The table gives calculated change in volume per atom, distance to the site's neighbours and density of states near the Fermi level for 9 point defects in crystals that contain vanadium. The calculations were done in the unnamed code at the PBEsol level.

| crystal | crystal structure | defect | change in volume (%) | mean distance to neighbours (Å) | DOS within 0.4 eV of the Fermi level (states/eV per atom) |
|---|---|---|---|---|---|
| VO2 | P4_2/mnm | 12.5% Co | −1.60 | 1.90 | 0.5 |
| VB2 | P6/mmm | Al-doped, cell of 24 atoms | 5.64 | 1.93 | 0.4 |
| V2N3 | P-3m1 | Ni-doped, cell of 35 atoms | 0.07 | 2.10 | 0.4 |
| TaNbVN3 | P-6 | 16.7% S | 8.59 | 2.32 | 0.4 |
| VIr | P4/mmm | Co-doped, cell of 32 atoms | −0.90 | 2.62 | 1.1 |
| V | bcc | Ti-doped, cell of 32 atoms | 0.76 | 2.62 | 1.6 |
| V3Co | Pm-3n | Nb-doped, cell of 32 atoms | 1.34 | 2.72 | 1.0 |
| Ti3VSi4 | Pmmm | Ta-doped, cell of 32 atoms | 0.56 | 2.75 | 0.6 |
| ZrV2 | cubic Laves | 25% Hf | −0.39 | 3.03 | 1.7 |

Crystals with a larger distance to the site's neighbours mostly also have a higher density of states near the Fermi level. One case that goes against this is Ta-doped Ti3VSi4 compared with Ti-doped V. With a distance to the site's neighbours of 2.75 Å against 2.62 Å, Ta-doped Ti3VSi4 has the larger distance to the site's neighbours, but its density of states near the Fermi level of 0.6 states/eV per atom is lower than the 1.6 states/eV per atom of Ti-doped V.